For 7 crystals of three elements, we calculated the band gap, mean nearest-neighbour distance and density with PBE, using ABINIT, and the results are collected in the table below. Unlike the other columns, the mean atomic mass comes from the formula rather than from the calculations.

| crystal | structure | mean atomic mass (u) | band gap (eV) | mean nearest-neighbour distance (Å) | density (g/cm³) |
|---|---|---|---|---|---|
| TlIO4 | F-43m | 66 | 2.525 | 2.093 | 4.4 |
| AlGaBi2 | P4/mmm | 129 | 0.000 | 3.254 | 8.2 |
| YBiO4 | I4_1/amd | 60 | 0.785 | 2.075 | 6.2 |
| CsBaI3 | cubic perovskite | 130 | 3.521 | 3.658 | 3.5 |
| Al3BN4 | P-43m | 18 | 3.368 | 1.746 | 3.3 |
| BaLiBi | P-6m2 | 118 | 0.380 | 3.140 | 5.7 |
| CdNi3N | Pm-3m | 60 | 0.000 | 2.089 | 8.7 |

In general, the density is lower where the band gap is larger, although the trend is not strict. The trend does not hold for YBiO4 and BaLiBi. Although the band gap of YBiO4, 0.785 eV, is larger than that of BaLiBi, 0.380 eV, its density is higher, at 6.2 g/cm³ against 5.7 g/cm³. The mean band gap is 0.388 eV among the 3 crystals that contain bismuth and 2.353 eV among the rest.